Here are 13 point defects in crystals that contain hafnium. We calculated their distance to the site's neighbours and change in volume per atom with PET-OMAD-S, using UPET.

| crystal | crystal structure | defect | mean distance to neighbours (Å) | change in volume (%) |
|---|---|---|---|---|
| HfAl3 | I4/mmm | Mo-doped, cell of 32 atoms | 2.8208 | -1.592 |
| Hf3MoN4 | Pmn2_1 | 8.33% Nb | 2.2160 | -0.607 |
| ZrHfAl4C5 | R3m | N-doped, cell of 33 atoms | 2.2623 | -0.426 |
| HfO2 | P4_2/nmc | 6.25% F, +0.5% biaxial strain in the (001) plane | 2.1202 | -0.270 |
| Hf5CN4 | R-3m | 8.33% O | 2.3472 | 0.141 |
| Hf6NbN7 | R-3m | 14.3% O | 2.3171 | 0.243 |
| ZrHf3C2N2 | Pmm2 | 25% O | 2.3630 | 0.337 |
| HfTiSi2 | Cm | 6.25% Ge | 2.6500 | 0.431 |
| ZrHfTi2Si8 | Amm2 | Al-doped, cell of 36 atoms | 2.6670 | 0.443 |
| HfWN2 | P-6m2 | 25% O | 2.3127 | 1.413 |
| Hf2TiCN2 | I4mm | Sn-doped, cell of 30 atoms | 2.2583 | 1.989 |
| Hf4C3N | Pm-3m | 12.5% Y | 2.3702 | 2.921 |
| Hf5C2N3 | R-3m | P-doped, cell of 30 atoms | 2.4553 | 3.416 |

The change in volume per atom doesn't tell you much about the distance to the site's neighbours here. They aren't related in any clear way. Now group them. Crystals that contain nitrogen: 8 of them, mean change in volume per atom 1.232 %. All the others: mean change in volume per atom -0.283 %.